### Formation energy and maximum zone-centre phonon frequency without LO shift of crystals of space group P-6m2 that contain lead

The table below lists the formation energy and maximum zone-centre phonon frequency without LO shift of 14 crystals of space group P-6m2 that contain lead, as calculated with SevenNet-l3i5 in SevenNet. Unlike the other columns, the mean atomic mass comes from the formula of each crystal rather than from the calculations.

| crystal | formation energy (eV/atom) | max. phonon at Γ, no LO shift (cm⁻¹) | mean atomic mass (u) |
|---|---|---|---|
| ZnAl2PbO6 | -1.4749 | 700.80 | 42 |
| Sc2ZnPbO6 | -2.1202 | 636.34 | 46 |
| SrTi2PbO6 | -2.4723 | 679.83 | 49 |
| ZnGa2PbO6 | -1.0752 | 663.72 | 51 |
| Na2SnPbO4 | -1.3341 | 573.84 | 54 |
| SrSn2PbO6 | -1.5205 | 580.51 | 63 |
| TiPbN2 | -0.0224 | 429.08 | 71 |
| SrHf2PbO6 | -2.5602 | 679.32 | 75 |
| SrIr2PbO6 | -1.1079 | 693.29 | 78 |
| Ru4SiPb | 0.2858 | 220.44 | 107 |
| Ru6GePb | 0.3320 | 199.50 | 111 |
| Pd4GePb | -0.3067 | 191.97 | 118 |
| AlPb3 | 0.1309 | 183.52 | 162 |
| Ir6GePb | 0.2729 | 156.71 | 179 |

In general, a higher mean atomic mass goes along with a lower maximum zone-centre phonon frequency without LO shift in these crystals, with some exceptions. The tendency does not hold for SrIr2PbO6 and Sc2ZnPbO6. Here the crystal with the higher mean atomic mass is SrIr2PbO6 (78 u against 46 u), but the maximum zone-centre phonon frequency without LO shift of SrIr2PbO6 (693.29 cm⁻¹) is higher than that of Sc2ZnPbO6 (636.34 cm⁻¹). Likewise, SrHf2PbO6 has a higher mean atomic mass than Na2SnPbO4 (75 u against 54 u), and still the maximum zone-centre phonon frequency without LO shift of SrHf2PbO6 is higher, with 679.32 cm⁻¹ compared with 573.84 cm⁻¹. Of the crystals in the table, ZnAl2PbO6 has the highest maximum zone-centre phonon frequency without LO shift, at 700.80 cm⁻¹, and Ir6GePb the lowest maximum zone-centre phonon frequency without LO shift, at 156.71 cm⁻¹.